**Table of bulk modulus and minimum optical phonon frequency for crystals of space group I4/mmm**

The table below lists the bulk modulus and minimum optical phonon frequency of 8 crystals of space group I4/mmm, all calculated with MACE-MPA-0 in MACE.

\begin{tabular}{lrr}
\hline
crystal & bulk modulus (GPa) & min. optical phonon at Γ (cm⁻¹) \\
\hline
Ti2AlCu & 107.1 & 148 \\
Hf3C2N & 296.1 & 129 \\
Sr3Al2O6 & 119.9 & 97 \\
Ti4CdP4S & 64.5 & 59 \\
YMnBi2 & 56.9 & 25 \\
SrMnSn2 & 33.8 & 14 \\
SnPb4Se5 & 44.1 & -56 \\
Ta2S5 & 62.1 & -97 \\
\hline
\end{tabular}

The minimum optical phonon frequency is highest for Ti2AlCu (148 cm⁻¹) and lowest for Ta2S5 (−97 cm⁻¹). Crystals with a higher bulk modulus mostly show a higher minimum optical phonon frequency too, although not every pair need follow this. Ta2S5 and SrMnSn2 run against this pattern. Ta2S5 has the higher bulk modulus (62.1 GPa vs. 33.8 GPa), and still its minimum optical phonon frequency, −97 cm⁻¹, is lower than the 14 cm⁻¹ found for SrMnSn2.

A negative number among the phonon frequencies in the table marks an imaginary frequency, and thus a structure that is not stable in this form.